Maximum gap near the Fermi level and maximum atomic spin moment of point defects in crystals that contain scandium

Below are maximum gap near the Fermi level and maximum atomic spin moment of 10 point defects in crystals that contain scandium, calculated with PBEsol using VASP 6.6.1.

| crystal | crystal structure | defect | max. gap near the Fermi level (eV) | max. spin moment of an atom (μB) |
|---|---|---|---|---|
| ScPtSb | half-Heusler | Sc-on-Sb antisite, cell of 24 atoms | 0.596 | 0.233 |
| Sc2BiClO4 | P4/mmm | 6.25% P | 0.958 | 0.263 |
| ScBO3 | R-3c | 12.5% Sn | 2.636 | 0.353 |
| Sc2AlGaO6 | R3 | Sc vacancy (site 1 of 2), cell of 39 atoms | 4.291 | 0.334 |
| ScInCu2O4 | P-3m1 | N-doped, cell of 32 atoms | 0.556 | 0.199 |
| Sc2SO2 | P6_3/mmc | 25% Ti | 1.228 | 0.769 |
| Sc2GaInO6 | R3 | Sc vacancy (site 1 of 2), cell of 39 atoms | 2.836 | 0.426 |
| LaYSc2O6 | R3 | Sc vacancy (site 1 of 2), cell of 29 atoms | 3.680 | 0.457 |
| LaSc2BiO6 | R3 | Bi interstitial, cell of 31 atoms | 0.679 | 0.306 |
| Cs2NaScCl6 | Fm-3m | Ti-doped, cell of 40 atoms | 2.938 | 0.857 |

Crystals with a larger maximum gap near the Fermi level mostly have a larger maximum atomic spin moment as well. The Sc vacancy in Sc2AlGaO6 and Sc2SO2 with 25% Ti go against this: the Sc vacancy in Sc2AlGaO6 has the larger maximum gap near the Fermi level of the two (4.291 eV against 1.228 eV), yet its maximum atomic spin moment is smaller, 0.334 μB against 0.769 μB. Ti-doped Cs2NaScCl6 and N-doped ScInCu2O4 mark the two ends of the range in maximum atomic spin moment, with 0.857 μB and 0.199 μB.